Table of mean nearest-neighbour distance and minimum direct gap for crystals of two elements

All 11 crystals of two elements in the table were calculated in VASP with r2SCAN+rVV10, and the mean nearest-neighbour distance and minimum direct gap given are the resulting values.

```
crystal    structure  mean nearest-neighbour distance (Å)  minimum direct gap (eV)
LaN        rock salt                                2.644                    0.160
PtS         P4_2/mmc                                2.316                    0.707
ZnO      zinc blende                                1.970                    1.075
SnSe2      CdI2 type                                2.713                    1.462
ScN         P6_3/mmc                                2.145                    1.535
SnS2            Ibam                                2.419                    2.412
RuO4            C2/c                                1.689                    2.608
LiO         P6_3/mmc                                1.782                    2.749
MgTe       rock salt                                2.963                    2.849
HfO2          P2_1/c                                2.065                    4.669
CaF2        fluorite                                2.351                    8.180
```

There is no clear trend linking the minimum direct gap to the mean nearest-neighbour distance in this set. Of all the entries, MgTe comes out with the largest mean nearest-neighbour distance (2.963 Å) and RuO4 with the smallest mean nearest-neighbour distance (1.689 Å).